Calculated formation energy, longitudinal speed of sound and mean nearest-neighbour distance of crystals that contain iron

We calculated the formation energy, longitudinal speed of sound and mean nearest-neighbour distance of 7 crystals that contain iron. The method was PET-OMat-S, and the runs were done in UPET. Whether all of these crystals can be made is a separate question. Calculations like these do not answer it. Some of the crystals exist only on paper.

| crystal | formation energy (eV/atom) | longitudinal speed of sound (km/s) | mean nearest-neighbour distance (Å) |
|---|---|---|---|
| Fe2CoPb (F-43m) | 0.3724 | 4.0 | 2.6397 |
| Fe2CoNiB4 (Pm) | -0.3377 | 7.8 | 1.9562 |
| MnFeB8 (C2/m) | -0.2007 | 11.1 | 1.7739 |
| Mn4Fe7RhSi4 (P-43m) | -0.3693 | 7.3 | 2.4109 |
| MnFeCoPd (P4mm) | -0.0566 | 5.1 | 2.5260 |
| MnFe4Ni8PdPt2 (Fmm2) | -0.1044 | 4.9 | 2.5151 |
| FeCo2Ni (I-4m2) | -0.0184 | 5.7 | 2.4952 |

In the table, Fe2CoPb has the highest formation energy. That value is 0.3724 eV/atom. At the other end sits Mn4Fe7RhSi4, with -0.3693 eV/atom. The formation energy and the mean nearest-neighbour distance tend to move together. A higher formation energy usually comes with a larger mean nearest-neighbour distance. There can be exceptions. Not every pair follows this. For MnFeB8, the formation energy is -0.2007 eV/atom, above the -0.3693 eV/atom of Mn4Fe7RhSi4. But the mean nearest-neighbour distance of MnFeB8 is 1.7739 Å, which is smaller than the 2.4109 Å of Mn4Fe7RhSi4. Take the 4 crystals that contain cobalt as one group. Their formation energy averages -0.0101 eV/atom. Everything else averages -0.2248 eV/atom.